## Band gaps of crystals that contain oxygen

We ran rev-vdW-DF2 calculations in VASP on 19 crystals that contain oxygen, and what you see in the table are the resulting band gaps. Just so it's clear, the relaxation of the structures was done earlier, with PBE. Unlike the other values, the mean atomic mass doesn't come from a calculation. The formula fixes it.

```
crystal             mean atomic mass (u)  band gap (eV)
HfO2 (Pca2_1)                       70.2           4.27
WO3 (P-42_1m)                       58.0           1.22
Ti3GeO8 (P2/m)                      28.7           1.54
MoPbO4 (I4_1/a)                     61.2           2.82
Ba2YCu4O8 (Cmmm)                    49.7           0.00
SnSiO4 (Pmn2_1)                     35.1           1.76
Cr2O3 (R-3c)                        30.4           1.46
WO3 (P4/nmm)                        58.0           0.47
Hf3SnO8 (P4/mmm)                    65.2           1.55
YTaO4 (C2/c)                        55.6           4.08
WSnO5 (Pm)                          54.6           0.53
SiGeO4 (Cmmm)                       27.5           2.72
Ba3ZrTi2O9 (Pmm2)                   49.5           2.08
Cs6IClO2 (P-6m2)                    99.2           1.53
In2O3 (R-3c)                        55.5           0.97
AlAu2PbO4 (P-6m2)                   86.5           0.00
Na2Bi2SO3 (Imm2)                    68.0           1.54
TiO2 (C2/m)                         26.6           2.69
Ba2ZrTiO6 (P4/mmm)                  51.0           2.16
```

For YTaO4 and WSnO5 the mean atomic mass hardly differs (55.6 u and 54.6 u), while the band gap clearly does (4.08 eV and 0.53 eV). Knowing the mean atomic mass of a crystal in this table doesn't really tell you much about its band gap. Take the 3 crystals that contain tungsten. Their mean band gap is 0.74 eV. For the remaining crystals it's 1.95 eV. Some of these crystals exist only on paper, and calculations like these cannot tell us which of them can be made.